Effective electron mass, band gap and effective hole mass of crystals of space group I-4

The table below lists the effective electron mass, band gap and effective hole mass of 10 crystals of space group I-4, calculated with WC in GPAW 26.7.0. These values were computed on structures that had already been relaxed with PBEsol. Unlike the other columns, the mean atomic mass was not calculated but taken from the formula.

<table>
<tr><th>crystal</th><th>electron mass (mₑ)</th><th>band gap (eV)</th><th>hole mass (mₑ)</th><th>mean atomic mass (u)</th></tr>
<tr><td>In5AsP4</td><td>0.03</td><td>0.340</td><td>0.1</td><td>77.29</td></tr>
<tr><td>Cd5Te4Se</td><td>0.05</td><td>0.552</td><td>0.1</td><td>115.14</td></tr>
<tr><td>LiIn2AgSe4</td><td>0.11</td><td>0.752</td><td>0.3</td><td>82.54</td></tr>
<tr><td>LiIn2AgTe4</td><td>0.10</td><td>0.792</td><td>0.2</td><td>106.86</td></tr>
<tr><td>HfZnCu2Se4</td><td>0.51</td><td>0.987</td><td>0.6</td><td>85.86</td></tr>
<tr><td>Zn5Te4Se</td><td>0.08</td><td>1.159</td><td>0.2</td><td>91.63</td></tr>
<tr><td>GeCS4</td><td>0.79</td><td>1.730</td><td>0.5</td><td>35.48</td></tr>
<tr><td>SiGeS4</td><td>0.80</td><td>2.249</td><td>1.1</td><td>38.16</td></tr>
<tr><td>Mg5Te4Se</td><td>0.17</td><td>2.281</td><td>0.4</td><td>71.09</td></tr>
<tr><td>WMoPb2O8</td><td>1.10</td><td>2.637</td><td>1.3</td><td>68.52</td></tr>
</table>

Looking down the columns, the crystals with the larger effective electron mass usually also have the larger band gap. This does not hold for LiIn2AgSe4 and Zn5Te4Se. Although LiIn2AgSe4 has a larger effective electron mass, 0.11 mₑ against 0.08 mₑ, its band gap of 0.752 eV is smaller than the 1.159 eV of Zn5Te4Se. The band gap ranges from 0.340 eV for In5AsP4 to 2.637 eV for WMoPb2O8.